We calculated the maximum shift of a host atom, maximum gap near the Fermi level and outward shift of the neighbours of 8 point defects in crystals that contain oxygen with PBEsol, using Quantum ESPRESSO 7.5, and the results are listed below.

| crystal | crystal structure | defect | max. shift of a host atom (Å) | max. gap near the Fermi level (eV) | mean outward shift of neighbours (Å) |
|---|---|---|---|---|---|
| LiO | P6_3/mmc | Li vacancy (site 2 of 2), cell of 31 atoms | 0.095 | 2.103 | 0.012 |
| SiO2 | I-4 | Si vacancy, cell of 35 atoms | 1.003 | 3.708 | −0.330 |
| MgZnO2 | P3m1 | Zn vacancy, cell of 35 atoms | 0.627 | 1.956 | 0.282 |
| Na6S2ClO8F | Fm-3m | Cl-on-S antisite, cell of 36 atoms | 0.126 | 3.114 | 0.126 |
| Cu2O | R-3m | Cu vacancy (4-fold site), cell of 23 atoms | 0.070 | 1.233 | −0.003 |
| ZnO | rock salt | O vacancy, cell of 31 atoms | 0.071 | 1.331 | −0.071 |
| Ba2SrTi3O9 | Amm2 | Ti vacancy (site 1 of 2), cell of 29 atoms | 0.291 | 2.236 | 0.168 |
| BeSO4 | I-4 | Be vacancy, cell of 29 atoms | 0.378 | 6.165 | 0.010 |

The largest maximum gap near the Fermi level in the table belongs to the Be vacancy in BeSO4 (6.165 eV). The smallest maximum gap near the Fermi level belongs to the Cu vacancy in Cu2O (1.233 eV). On the whole, a larger maximum shift of a host atom goes with a larger maximum gap near the Fermi level in this table. Expect some exceptions. The tendency does not hold for the Zn vacancy in MgZnO2 and the Cl-on-S antisite in Na6S2ClO8F. The maximum shift of a host atom of the Zn vacancy in MgZnO2 is 0.627 Å and that of the Cl-on-S antisite in Na6S2ClO8F is 0.126 Å, but the maximum gap near the Fermi level of the Zn vacancy in MgZnO2 (1.956 eV) is smaller than that of the Cl-on-S antisite in Na6S2ClO8F (3.114 eV).